In this example, UPET and PET-MAD-S 1.6 were used to calculate the maximum zone-centre phonon frequency without LO shift and density for 14 crystals of space group Pmn2_1, and the results are collected in the table below.

```
crystal     max. phonon at Γ, no LO shift (cm⁻¹)  density (g/cm³)
Sr2Ca2SiGe                                   238            3.249
SrMgF4                                       533            4.189
AlCd2AgS4                                    439            4.351
InCd2AgS4                                    316            4.777
Li3BiO4                                      644            5.122
YNbSi2                                       388            5.474
GaBSbN                                       887            6.085
TiIrSi2                                      399            8.733
ZrPtSi2                                      382            9.030
ZrIrSi2                                      401            9.168
TiPtGe2                                      297            9.641
PdPtGe2                                      236           11.392
IrBiS                                        329           11.633
RuWCN                                        724           12.448
```

Comparing maximum zone-centre phonon frequency without LO shift and density in this table, no clear relation between the two appears. Even with almost the same maximum zone-centre phonon frequency without LO shift, 238 cm⁻¹ for Sr2Ca2SiGe and 236 cm⁻¹ for PdPtGe2, these two crystals differ clearly in density, at 3.249 g/cm³ and 11.392 g/cm³.

A quick scan shows that the density ranges from 3.249 g/cm³ for Sr2Ca2SiGe up to 12.448 g/cm³ for RuWCN. Of the crystals listed, 3 contain platinum. Their mean density is 10.021 g/cm³, while the others have a mean of 6.839 g/cm³.